Films that contain bismuth and their surface energy and work function

I ran PBEsol calculations in VASP for 12 films that contain bismuth. The table gives their surface energy and work function.

```
crystal,crystal structure,film,surface energy (J/m²),work function (eV)
MnGaFeBi(100),Pmn2_1,4.1 Å,1.0,4.3
GaNiIrBi(100),Pmn2_1,3.9 Å,0.9,4.0
GaNi2Bi(010),Pmc2_1,18.0 Å,0.8,4.3
LiPd2Bi(110),Heusler,6.8 Å,0.8,4.1
PtBi(10-10),NiAs type,11.3 Å,0.7,4.2
Cu2SnBi(11-20),P-6m2,4.2 Å,0.7,4.5
InAu2Bi(11-20),P-6m2,6.6 Å,0.7,4.4
InBi(100),P4/nmm,14.7 Å,0.5,4.1
BaSrBi(100),Imm2,10.3 Å,0.4,2.4
KZnBi(100),P4/nmm,4.7 Å,0.3,2.9
GeBiTe2(11-20),R-3m,4.1 Å,0.3,4.2
NbBiTe4(110),Imma,8.5 Å,0.2,4.9
```

The work function of NbBiTe4(110) is the largest here, 4.9 eV. The work function of BaSrBi(100) is the smallest, 2.4 eV. In this set, the surface energy doesn't follow the work function in any clear direction.